# Mean nearest-neighbour distance and band gap across films with (010) faces

This table lists the mean nearest-neighbour distance and band gap of 15 films with (010) faces. We calculate all values with r2SCAN+D3(BJ) in the unnamed plane-wave code.

| crystal | crystal structure | film | mean nearest-neighbour distance (Å) | band gap (eV) |
|---|---|---|---|---|
| Si2N2O(010) | – | 8 Å, N at the surface | 1.641 | 3.584 |
| Si6P2N4O3(010) | – | 8 Å, P at the surface | 1.698 | 1.940 |
| Si6As2N4O3(010) | – | 8 Å, As at the surface | 1.712 | 1.308 |
| SiGeO4(010) | Cmmm | 6.1 Å | 1.766 | 3.374 |
| NbAlO4(010) | Pbcn | 5.6 Å | 1.793 | 4.349 |
| Zn2SiO4(010) | Pbam | 14.0 Å | 1.830 | 2.610 |
| ScTaO4(010) | P2/c | 11.3 Å | 1.927 | 4.543 |
| YGaIn2N4(010) | Cm | 7.1 Å | 2.011 | 1.208 |
| Lu3InN4(010) | C2/m | 5.0 Å | 2.174 | 0.150 |
| ZnP2(010) | Pna2_1 | 5.1 Å | 2.209 | 0.000 |
| GaIn2AsP2(010) | Cc | 18.5 Å | 2.429 | 1.318 |
| AlGaInAs3(010) | Imm2 | 8.3 Å | 2.467 | 1.289 |
| ZrTiSi2(010) | Pmn2_1 | 20.1 Å | 2.507 | 0.000 |
| BaSe2(010) | C2/c | 9.6 Å | 2.676 | 1.194 |
| SrAgBiSe3(010) | P2_1/m | 6.3 Å | 2.722 | 1.072 |

Si6As2N4O3(010) and GaIn2AsP2(010) match closely in band gap (1.308 eV against 1.318 eV) and still differ clearly in mean nearest-neighbour distance (1.712 Å against 2.429 Å). In most cases, a crystal whose band gap is larger has a smaller mean nearest-neighbour distance. ScTaO4(010) breaks the pattern relative to Si6P2N4O3(010). Its band gap is larger (4.543 eV against 1.940 eV), while its mean nearest-neighbour distance is larger (1.927 Å against 1.698 Å). BaSe2(010) and ZnP2(010) give another counterexample. Compared with ZnP2(010), BaSe2(010) shows a larger band gap (1.194 eV versus 0.000 eV) together with a larger mean nearest-neighbour distance (2.676 Å versus 2.209 Å). For the 7 crystals that contain oxygen, the band gap averages 3.101 eV, compared with 0.779 eV for the rest.